The following table contains calculated values of the Poisson's ratio, band gap, Debye temperature and longitudinal speed of sound for 6 crystals that contain oxygen. The calculations were performed in VASP with LDA.

\begin{tabular}{lrrrrr}
\hline
crystal & structure & Poisson's ratio & band gap (eV) & elastic Debye temperature (K) & longitudinal speed of sound (km/s) \\
\hline
NbAlO4 & Cmmm & 0.2791 & 1.391 & 760 & 8.95 \\
Mg3ZnO4 & R-3m & 0.2445 & 3.564 & 783 & 8.52 \\
K2TaNbO6 & P4/mmm & 0.2459 & 1.581 & 663 & 8.01 \\
BaLaFe2O6 & Fm-3m & 0.2674 & 0.000 & 581 & 6.95 \\
SrNbSO2 & P4/mmm & 0.3048 & 0.000 & 478 & 6.77 \\
Ba2ZrPbO6 & P4/mmm & 0.2640 & 1.687 & 458 & 6.00 \\
\hline
\end{tabular}

For Mg3ZnO4 and K2TaNbO6, the Poisson's ratio differs only slightly (0.2445 against 0.2459), whereas the band gap differs markedly (3.564 eV against 1.581 eV). The data indicate that Poisson's ratio and band gap tend to move in opposite directions. A higher Poisson's ratio is mostly accompanied by a smaller band gap. One exception is NbAlO4, compared with BaLaFe2O6. Although the Poisson's ratio of NbAlO4 is higher (0.2791 against 0.2674), its band gap (1.391 eV) is larger than that of BaLaFe2O6 (0.000 eV).

The band gaps here are from LDA, which usually gives smaller values than measurement. The calculations say nothing about whether these crystals can be made, and some of them have so far existed only on paper.